The following table summarises volume per atom, Fermi velocity, c-axis Drude plasma energy and basal-plane product of resistivity and mean free path for 14 crystals of space group P6/mmm. The values were computed in the unnamed code at the r2SCAN level.

```
crystal  volume per atom (Å³)  mean Fermi velocity (×10⁵ m/s)  c-axis Drude plasma energy (eV)  basal-plane product of resistivity and mean free path (×10⁻¹⁶ Ω m²)
TaC2                    9.137                             7.9                             9.82                                                                4.741
ScB2                   10.050                             6.3                             5.32                                                                9.932
Cu2W                   12.854                             2.9                             6.00                                                               14.055
NbP2                   14.770                             6.8                             8.92                                                                6.460
Al2Mo                  14.960                             4.0                             5.04                                                               10.470
AlP2                   15.447                            12.7                             8.39                                                                4.802
NbAl2                  16.175                             4.3                             4.97                                                               12.167
ZrP2                   16.383                             7.8                             6.31                                                                6.067
YSi2                   19.123                             7.3                             5.27                                                                6.697
YGa2                   20.827                             6.9                             4.21                                                               14.363
LaPd2                  22.587                             4.6                             3.41                                                               13.548
LaRu2                  22.759                             3.5                             2.57                                                               10.387
LaGa2                  23.924                             5.2                             3.30                                                               16.712
SrGe2                  25.648                             7.4                             3.51                                                               11.972
```

On the whole, the c-axis Drude plasma energy is lower where the volume per atom is larger, although the tendency is not strict. One departure from this is found for AlP2 compared with ScB2. The volume per atom is larger for AlP2 (15.447 Å³ against 10.050 Å³), but the c-axis Drude plasma energy is higher (8.39 eV against 5.32 eV). A further exception is found for ZrP2 and Al2Mo: ZrP2 has the larger volume per atom (16.383 Å³ against 14.960 Å³), yet its c-axis Drude plasma energy is higher (6.31 eV against 5.04 eV). NbP2 and Al2Mo have nearly the same volume per atom (14.770 Å³ and 14.960 Å³) but clearly different values of the c-axis Drude plasma energy (8.92 eV and 5.04 eV). The largest volume per atom in the table is found for SrGe2 (25.648 Å³), the smallest for TaC2 (9.137 Å³). A mean volume per atom of 23.090 Å³ is obtained for the 3 crystals that contain lanthanum, compared with 15.943 Å³ for the rest.